## Elastic constant C11, formation energy, elastic constant C44 and density for a set of crystals of space group I4/mmm that contain lead

We consider 6 crystals of space group I4/mmm that contain lead. Their elastic constant C11, formation energy, elastic constant C44 and density, given in the table, are results of PBEsol calculations carried out in the unnamed code.

| crystal | C11 (GPa) | formation energy (eV/atom) | C44 (GPa) | density (g/cm³) |
|---|---|---|---|---|
| Pb4Bi2O | 91.77 | -0.2319 | 3.95 | 10.495 |
| Pb3Te2S | 82.38 | -0.3880 | 14.58 | 8.127 |
| SnPb4Se5 | 92.24 | -0.5199 | 17.20 | 7.973 |
| Pb3SeS2 | 98.11 | -0.5477 | 18.44 | 7.949 |
| Cu2PbS2 | 136.50 | -0.2890 | 22.21 | 7.667 |
| LaScPb | 82.54 | -0.5213 | 12.32 | 7.414 |

In most cases, the crystals whose elastic constant C11 is higher are also those whose elastic constant C44 is higher. One exception is Pb4Bi2O. Its elastic constant C11 of 91.77 GPa exceeds the 82.38 GPa of Pb3Te2S, while its elastic constant C44, at 3.95 GPa, is lower than that of Pb3Te2S, at 14.58 GPa. The 3 crystals that contain sulfur have a mean elastic constant C11 of 105.66 GPa, the others one of 88.85 GPa.